For 10 crystals of space group I4/mmm, the table shows the density, density of states near the Fermi level and volume per atom. These were obtained from PBE calculations in Quantum ESPRESSO. The mean atomic mass in the table was not calculated. It is taken from the formula.

```
crystal    density (g/cm³)  DOS within 0.2 eV of the Fermi level (states/eV per atom)  mean atomic mass (u)  volume per atom (Å³)
SrCaCu2O4              5.2                                                        0.2                    40                 12.84
YCo2B2                 6.4                                                        0.3                    46                 11.85
LaNi2Si2               6.3                                                        0.8                    62                 16.46
LaCo2Si2               6.4                                                        0.8                    63                 16.14
LaNi2Ge2               7.6                                                        0.8                    80                 17.65
LaNi2Sn2               7.7                                                        0.8                    99                 21.27
KIn4                   5.2                                                        0.4                   100                 31.62
InAg3                  9.6                                                        0.3                   110                 18.99
CuAuSn                11.2                                                        0.3                   126                 18.74
AgW2                  16.0                                                        0.6                   159                 16.47
```

Consider LaNi2Si2 6.3 g/cm³, LaNi2Ge2 7.6 g/cm³, LaNi2Sn2 7.7 g/cm³. Only one element changes, going down its group. The density grows each time. The mean atomic mass and the density tend to rise together. Where the mean atomic mass is higher, the density is mostly higher too. KIn4 and YCo2B2 go against this tendency. The mean atomic mass of KIn4 is higher, 100 u against 46 u. Yet its density is lower, 5.2 g/cm³ against 6.4 g/cm³. KIn4 has the heavier atoms, yet it is the less dense of the two. The reason is the volume per atom, 31.62 Å³ for KIn4 and 11.85 Å³ for YCo2B2. The extra room more than makes up for the extra mass.